Calculations with SIESTA at the PBEsol level have now been completed for 10 films with (11-20) faces that contain nitrogen, and the table gives their surface energy, band gap, ionisation energy and electron affinity.

<table>
<tr><th>crystal</th><th>crystal structure</th><th>film</th><th>surface energy (J/m²)</th><th>band gap (eV)</th><th>ionisation energy (eV)</th><th>electron affinity (eV)</th></tr>
<tr><td>AlGaAsN(11-20)</td><td>P3m1</td><td>3.6 Å</td><td>0.3</td><td>2.248</td><td>5.4</td><td>3.151</td></tr>
<tr><td>In4As2PN(11-20)</td><td>R3m</td><td>10.2 Å</td><td>0.4</td><td>0.446</td><td>4.9</td><td>4.500</td></tr>
<tr><td>GaBN2(11-20)</td><td>R3m</td><td>5.8 Å</td><td>0.8</td><td>2.165</td><td>5.4</td><td>3.201</td></tr>
<tr><td>Ga2PN(11-20)</td><td>R3m</td><td>5.3 Å</td><td>0.8</td><td>0.693</td><td>5.2</td><td>4.491</td></tr>
<tr><td>CdGeN2(11-20)</td><td>P3m1</td><td>4.9 Å</td><td>1.0</td><td>0.273</td><td>5.3</td><td>4.980</td></tr>
<tr><td>GaIn3N4(11-20)</td><td>R3m</td><td>3.4 Å</td><td>1.2</td><td>1.451</td><td>5.4</td><td>3.990</td></tr>
<tr><td>InAlN2(11-20)</td><td>P3m1</td><td>6.6 Å</td><td>1.6</td><td>1.271</td><td>5.4</td><td>4.161</td></tr>
<tr><td>Li2SnN2(11-20)</td><td>P-3m1</td><td>6.5 Å</td><td>1.6</td><td>0.788</td><td>4.2</td><td>3.447</td></tr>
<tr><td>ScGaN2(11-20)</td><td>P3m1</td><td>5.0 Å</td><td>1.7</td><td>1.605</td><td>4.2</td><td>2.620</td></tr>
<tr><td>Al3InN4(11-20)</td><td>P3m1</td><td>8.0 Å</td><td>1.9</td><td>1.488</td><td>5.3</td><td>3.847</td></tr>
</table>

In general, the band gap is smaller where the electron affinity is larger, with some exceptions. Against this trend, GaIn3N4(11-20) has a larger electron affinity than Li2SnN2(11-20) (3.990 eV and 3.447 eV), but its band gap of 1.451 eV is larger than the 0.788 eV of Li2SnN2(11-20). At 2.248 eV, the band gap of AlGaAsN(11-20) is the largest in the set, while CdGeN2(11-20) comes lowest with 0.273 eV. On average, the band gap comes to 1.632 eV for the 5 crystals that contain gallium, against 0.853 eV for the rest.